### Crystals of space group R-3m and their calculated minimum direct gap and volume per atom

I ran OFR2 calculations in VASP for 6 crystals of space group R-3m, and the table gives the resulting minimum direct gap and volume per atom. The mean atomic mass follows from the formula alone and was not calculated.

```
crystal	minimum direct gap (eV)	volume per atom (Å³)	mean atomic mass (u)
BAs	2.112	13.915	43
CdCN2	2.294	13.166	38
BP	2.534	11.757	21
ZnCN2	3.211	10.537	26
SrCN2	4.113	16.941	32
MgCN2	4.704	10.744	16
```

There is a general tendency for the volume per atom to be larger in crystals whose mean atomic mass is higher, with some departures. One departure from the trend: BAs has a higher mean atomic mass than SrCN2 (43 u versus 32 u), while its volume per atom is smaller (13.915 Å³ versus 16.941 Å³).